Here we compare 14 point defects in crystals that contain tungsten by their maximum gap near the Fermi level and maximum shift of a host atom. All values come from calculations with GFN1-xTB in tblite 0.8.0.

| crystal | crystal structure | defect | max. gap near the Fermi level (eV) | max. shift of a host atom (Å) |
|---|---|---|---|---|
| W3MoSe8 | Pmm2 | Mo-on-W antisite (site 1 of 3), cell of 24 atoms | 1.2 | 0.0 |
| WMoSe3S | P3m1 | W-on-Mo antisite, cell of 24 atoms | 1.0 | 0.0 |
| WMoS4 | – | S-on-Mo antisite, sheet, cell of 36 atoms | 0.7 | 0.1 |
| W2MoSeS5 | – | W vacancy (next to 5 S and 1 Se), sheet, cell of 26 atoms | 0.7 | 0.1 |
| W4Se5S3 | Pm | S-on-W antisite (site 2 of 4), cell of 24 atoms | 0.4 | 0.1 |
| W2Se3S | P3m1 | Se vacancy (site 2 of 3), cell of 23 atoms | 0.3 | 0.1 |
| WSeS | P-3m1 | S vacancy (site 1 of 2), cell of 35 atoms | 0.6 | 0.1 |
| W3MoSe2S6 | P3m1 | Li interstitial, cell of 37 atoms | 0.9 | 0.2 |
| WMoSe2S2 | P-6m2 | Mo vacancy, cell of 23 atoms | 0.3 | 0.2 |
| WMoSe4 | P-3m1 | Se-on-Mo antisite, cell of 36 atoms | 0.2 | 0.3 |
| WS2 | P6_3/mmc | Li interstitial, cell of 25 atoms | 1.2 | 1.0 |
| WMo3S8 | P-6m2 | Li interstitial, cell of 49 atoms | 1.0 | 1.5 |
| W3Se2S4 | P3m1 | Se interstitial, cell of 37 atoms | 1.0 | 1.6 |
| W3MoSe4S4 | Cm | Se interstitial, cell of 25 atoms | 0.8 | 1.6 |

Splitting the table, we find a mean maximum gap near the Fermi level of 0.7 eV for the 11 crystals that contain selenium and of 1.0 eV for all others. The data give no clear link between the maximum gap near the Fermi level and the maximum shift of a host atom.